### Computed density and formation energy of crystals that contain indium

For 10 crystals that contain indium, the density and formation energy given below were computed with CP2K at the LDA level. Values of the mean atomic mass follow from the formula of each crystal and are not calculation results.

| crystal | density (g/cm³) | mean atomic mass (u) | formation energy (eV/atom) |
|---|---|---|---|
| InB2P3 (Cmcm) | 3.5 | 38.23 | 0.32 |
| AlGaIn2AsP3 (Amm2) | 4.5 | 61.77 | -0.33 |
| ScInPI (P4mm) | 4.6 | 79.41 | -0.72 |
| In2BrClO2 (Pmm2) | 5.3 | 62.83 | -1.59 |
| InBSbP (P3m1) | 5.5 | 69.59 | 0.14 |
| ScAl2InN4 (P2/m) | 5.7 | 33.72 | -1.32 |
| InAgTeS (I2_12_12_1) | 5.8 | 95.59 | -0.34 |
| InSe (Pnnm) | 6.5 | 96.90 | -0.49 |
| InTlSb4 (P6/mmm) | 8.3 | 134.37 | 0.09 |
| InNi3Cu3Bi (Pm) | 10.7 | 86.31 | 0.09 |

In general, the density is higher where the mean atomic mass is higher, although the relation is not strict. This tendency is not without exceptions. Although ScInPI has the higher mean atomic mass (79.41 u against 33.72 u for ScAl2InN4), its density of 4.6 g/cm³ is lower than that of ScAl2InN4, 5.7 g/cm³. Although the atoms of ScInPI are heavier, it is the less dense of the two because they occupy more space, with a volume per atom of 28.585 Å³ compared with 9.852 Å³ for ScAl2InN4. The highest density in the table, 10.7 g/cm³, belongs to InNi3Cu3Bi, and the lowest, 3.5 g/cm³, to InB2P3. Separating the 4 crystals that contain phosphorus from the rest gives mean density values of 4.5 g/cm³ and 7.0 g/cm³, respectively. Whether all of these crystals can actually be made is not determined by calculations of this type, and some exist only in theory.